This table collects calculated net spin moments per atom for 11 crystals that contain nitrogen. The calculations were carried out in FLEUR MaX-R8.1 with PBEsol. Before these calculations, the structures were relaxed using a different method, r2SCAN. The mean atomic mass is fixed by the formula, so it is not one of the calculated results.

```
crystal	mean atomic mass (u)	net moment per atom (μB)
Hf2Ru3N5 (I4/mmm)	73.02	0.11
ZrHfCrN3 (P3m1)	60.62	0.00
MgVN2 (P3m1)	25.82	0.25
Hf3V2N5 (Immm)	70.74	0.30
Ti3VN4 (Pm-3m)	31.32	0.07
Ti4CrN5 (I4/m)	31.35	0.19
TiTaCN (P-6m2)	63.71	0.05
TiCrCN (Cm)	31.47	0.00
Hf4CrN5 (I4/m)	83.60	0.25
Li2MnN2 (P-3m1)	19.37	0.60
HfNbV2N4 (P4/mmm)	53.66	0.25
```

If the table is split into the 4 crystals that contain titanium and the remainder, the mean net spin moment per atom is 0.08 μB for the first group and 0.25 μB for the second. Knowing the net spin moment per atom of a crystal in this table does not say much about its mean atomic mass.